# Films that contain germanium compared by band gap and ionisation energy

None of the numbers in this table were measured. They are the band gap and ionisation energy of 12 films that contain germanium, computed with HSE06@PBE in GPAW. The atomic positions and cell shapes come from an earlier relaxation with r2SCAN, a different method from the one used for the values themselves.

```
crystal         crystal structure              film  band gap (eV)  ionisation energy (eV)
Si4GeSn(010)                 Imm2  12.0 Å, H-capped          1.043                    4.40
Mg2Ge(111)           antifluorite             3.7 Å          1.216                    3.81
SiGe(110)             zinc blende  15.9 Å, H-capped          1.504                    4.77
Si3Ge(11-20)                  R3m   7.8 Å, H-capped          1.829                    5.01
Si3Ge2(001)                  C2/m  10.7 Å, H-capped          1.900                    5.20
MgGeN2(11-20)                 R3m             6.4 Å          2.167                    5.94
Ge2SiN4(010)               P2_1/m             7.6 Å          2.262                    6.72
ZrGeO4(010)                  Cmmm            13.4 Å          3.111                    8.66
Al4GeO8(001)                 C2/m             7.6 Å          3.697                    7.88
CsGeCl3(11-20)                R3m             3.9 Å          4.347                    6.31
GeSe2O6(010)               P2_1/c             7.0 Å          5.013                    8.60
SiGeO4(100)                  P2_1             4.3 Å          6.329                    9.66
```

Of all the crystals in the table, SiGeO4(100) has the largest band gap, at 6.329 eV, and Si4GeSn(010) has the smallest, at 1.043 eV. As a rule of thumb, the band gap follows the ionisation energy here. A crystal whose ionisation energy is higher mostly has a band gap that is larger. Compare ZrGeO4(010) and CsGeCl3(11-20): the ionisation energy is higher for ZrGeO4(010) (8.66 eV, against 6.31 eV), while the band gap is smaller (3.111 eV, against 4.347 eV). Of the crystals in the table, 4 contain oxygen. Their mean band gap is 4.537 eV, against 2.034 eV for the others.